## Calculated substitution energy and distance to the site's neighbours of antimony-doped crystals

This table collects calculated substitution energy and distance to the site's neighbours for 13 antimony-doped crystals, obtained with r2SCAN+D3(BJ) as implemented in VASP.

| crystal | crystal structure | defect | substitution energy (eV) | mean distance to neighbours (Å) |
|---|---|---|---|---|
| Se | P3_121 | Sb-doped, cell of 27 atoms | 0.233 | 2.63 |
| SnTeS | P3m1 | Sb-doped, cell of 24 atoms | 0.507 | 2.84 |
| TiSnTe2S2 | P3m1 | Sb-doped, cell of 24 atoms | 0.627 | 2.71 |
| GeSn2Se6 | P-3m1 | Sb-doped, cell of 36 atoms | 0.803 | 2.73 |
| HfTaTe4 | P2/m | Sb-doped, cell of 24 atoms | 1.096 | 2.83 |
| TiSn2S6 | P-3m1 | Sb-doped, cell of 36 atoms | 1.155 | 2.59 |
| GaIn2SeS3 | P3m1 | Sb-doped, cell of 28 atoms | 1.592 | 2.76 |
| NbSe2 | P-6m2 | Sb-doped, cell of 36 atoms | 2.099 | 2.85 |
| Mo2Se3S | P3m1 | Sb-doped, cell of 24 atoms | 2.142 | 2.75 |
| MoSeS | P-6m2 | Sb-doped, cell of 36 atoms | 2.168 | 2.78 |
| TaWSe2S2 | P-6m2 | Sb-doped, cell of 24 atoms | 2.295 | 2.78 |
| VWTe2S2 | P-6m2 | Sb-doped, cell of 24 atoms | 3.033 | 2.60 |
| W2Se3S | P3m1 | Sb-doped, cell of 24 atoms | 4.737 | 2.61 |

At 4.737 eV, the substitution energy of Sb-doped W2Se3S is the highest in the table, while Sb-doped Se has the lowest, 0.233 eV. No clear connection between distance to the site's neighbours and substitution energy appears in these data. A mean substitution energy of 3.355 eV holds for the 3 crystals that contain tungsten, against 1.242 eV for all others.

Each defect is neutral, and its energy is given for atoms exchanged with the pure elements.